The density of states near the Fermi level, lattice parameter a and Fermi velocity listed here for 10 crystals with the antifluorite structure are calculated values (LAK, VASP 6.6.1). Unlike the other columns, the mean atomic mass is fixed by the formula alone.

| crystal | DOS within 0.2 eV of the Fermi level (states/eV per atom) | a (Å) | mean Fermi velocity (×10⁵ m/s) | mean atomic mass (u) |
|---|---|---|---|---|
| Si2Sn | 0.49 | 6.537 | 12.8 | 58.3 |
| In2Pt | 0.38 | 6.522 | 11.5 | 141.6 |
| Ga2Au | 0.31 | 6.218 | 11.4 | 112.1 |
| Ga2Pd | 0.37 | 6.040 | 11.3 | 82.0 |
| Al2Au | 0.29 | 6.038 | 11.3 | 83.6 |
| Ga2Pt | 0.36 | 6.003 | 11.2 | 111.5 |
| Al2Pd | 0.37 | 5.954 | 11.1 | 53.5 |
| Al2Pt | 0.37 | 5.922 | 10.4 | 83.0 |
| V2Ni | 1.82 | 5.626 | 2.3 | 53.5 |
| Fe2Ni | 0.65 | 5.587 | 4.1 | 56.8 |

- Si2Sn has the largest lattice parameter a in the table (6.537 Å), and Fe2Ni has the smallest lattice parameter a (5.587 Å).
- Crystals with a higher Fermi velocity tend to have a larger lattice parameter a.
- Not every pair fits. Although the Fermi velocity of Fe2Ni is higher than that of V2Ni (4.1 ×10⁵ m/s, 2.3 ×10⁵ m/s), its lattice parameter a, 5.587 Å, is smaller than the 5.626 Å of V2Ni.
- Going down the group in Al2Pt 5.922 Å, Ga2Pt 6.003 Å, In2Pt 6.522 Å, each substitution increases the lattice parameter a.